I've put the band gaps of 9 crystals that contain germanium into the table below. The figures come from LDA calculations run in SIESTA. These calculations start from structures relaxed earlier with PBEsol. The mean atomic masses come straight from the chemical formulae rather than from the calculations.

| crystal | structure | band gap (eV) | mean atomic mass (u) |
|---|---|---|---|
| Pd2Pt2GeSn | Pmmm | 0.000 | 132.39 |
| Co3W3Si2GeSn | Pm | 0.000 | 97.58 |
| Ge2SeS | Cm | 0.288 | 64.07 |
| Ni5Si3Ge2 | C2/m | 0.000 | 52.30 |
| Ni3Si2Ge | P2_1/m | 0.000 | 50.81 |
| Si4GeSn | Imm2 | 0.261 | 50.61 |
| SiGe5N8 | I-4 | 2.410 | 35.95 |
| MgGeN2 | Pna2_1 | 2.821 | 31.24 |
| SiGe3O8 | P-4m2 | 3.249 | 31.16 |

The table suggests that the mean atomic mass tends to be lower in crystals whose band gap is larger, at least as a rule. Take Ge2SeS and Ni3Si2Ge, which do not fit: the band gap of Ge2SeS is larger (0.288 eV, against 0.000 eV for Ni3Si2Ge), whilst its mean atomic mass is higher (64.07 u, against 50.81 u). If you take the 3 crystals that contain tin, their mean band gap comes to 0.087 eV, against 1.461 eV for the remainder.